## Table of substitution energy and change in volume per atom for a set of cadmium-doped crystals

Here are 10 cadmium-doped crystals with their substitution energy and change in volume per atom. Every value was computed with PBEsol, and the runs were done in the unnamed code.

```
crystal       crystal structure                      defect  substitution energy (eV)  change in volume (%)
Si2N2O                   Cmc2_1  Cd-doped, cell of 40 atoms                       8.8                  2.60
Si3N4                    P6_3/m  Cd-doped, cell of 42 atoms                       8.3                  3.45
Mg2ZnO3                   P-3m1  Cd-doped, cell of 36 atoms                       1.1                  2.14
MgIn7                     Fm-3m  Cd-doped, cell of 32 atoms                       0.4                  0.31
La2Zn2SbAsO2               P4mm  Cd-doped, cell of 32 atoms                       0.3                  1.10
ZnIn2SnAs4                I-42m  Cd-doped, cell of 32 atoms                       0.3                  1.42
GaInCuAgSe4                 I-4  Cd-doped, cell of 32 atoms                       0.2                  3.04
MgAu2Sn2Pb                  R3m  Cd-doped, cell of 24 atoms                      -0.2                 -1.89
Ag5HgSn2                     Pm  Cd-doped, cell of 32 atoms                      -0.3                 -0.85
GaCuHg2Se4                I-42m  Cd-doped, cell of 32 atoms                      -0.7                 -0.12
```

- The change in volume per atom spans from -1.89 % for Cd-doped MgAu2Sn2Pb up to 3.45 % for Cd-doped Si3N4.
- The substitution energy and the change in volume per atom follow each other fairly well. A higher substitution energy usually means a larger change in volume per atom.
- An exception to this trend shows up with Cd-doped MgIn7 and Cd-doped GaInCuAgSe4. Although Cd-doped MgIn7 has the higher substitution energy of the two (0.4 eV against 0.2 eV), its change in volume per atom is smaller, at 0.31 % against 3.04 %.

All defects here are neutral. Their energies are for atoms exchanged with the pure elements.